## Computed density and lattice parameter a for crystals of space group P-42_1c

For 8 crystals of space group P-42_1c, the table lists density and lattice parameter a. These are calculated values, obtained with MACE-MPA-0 in MACE.

```
crystal,density (g/cm³),a (Å)
Na3PS4,2.1,7.02
Na3AsS4,2.5,7.10
Sc2O3,3.1,7.27
Na3SbS4,2.7,7.24
Y2O3,4.1,7.83
In2O3,5.7,7.45
Pd4Se,10.4,5.32
Pd4S,10.1,5.20
```

Comparing density with lattice parameter a across these crystals, I find no recognisable pattern. Split the table into the 3 crystals that contain oxygen and the rest, and the mean lattice parameter a is 7.52 Å in the first group and 6.38 Å in the second.